# Computed mean nearest-neighbour distance and basal-plane product of resistivity and mean free path for crystals that contain palladium

For 6 crystals that contain palladium, the mean nearest-neighbour distance and basal-plane product of resistivity and mean free path given in the table were obtained from PBEsol calculations performed with VASP 6.6.1.

| crystal | structure | mean nearest-neighbour distance (Å) | basal-plane product of resistivity and mean free path (×10⁻¹⁶ Ω m²) |
|---|---|---|---|
| MnFeNiPd | P3m1 | 2.397 | 4.9 |
| AgPd3 | I4/mmm | 2.752 | 7.3 |
| PdPtSn2 | P-3m1 | 2.728 | 8.0 |
| Cu3Pd | I4/mmm | 2.574 | 9.1 |
| Au3Pd | I4/mmm | 2.835 | 9.6 |
| Ag3Pd | I4/mmm | 2.820 | 10.3 |

Of all entries, Ag3Pd shows the largest basal-plane product of resistivity and mean free path, 10.3 ×10⁻¹⁶ Ω m², and MnFeNiPd the smallest, 4.9 ×10⁻¹⁶ Ω m². A larger mean nearest-neighbour distance is mostly found in crystals whose basal-plane product of resistivity and mean free path is also larger.

For Cu3Pd and AgPd3 the tendency does not hold. With 9.1 ×10⁻¹⁶ Ω m², the basal-plane product of resistivity and mean free path of Cu3Pd is larger than the 7.3 ×10⁻¹⁶ Ω m² of AgPd3, yet its mean nearest-neighbour distance, 2.574 Å, is smaller than 2.752 Å. The basal-plane product of resistivity and mean free path shows no monotonic trend along the series Cu3Pd 9.1 ×10⁻¹⁶ Ω m², Ag3Pd 10.3 ×10⁻¹⁶ Ω m², Au3Pd 9.6 ×10⁻¹⁶ Ω m², where only one element changes, moving down its group.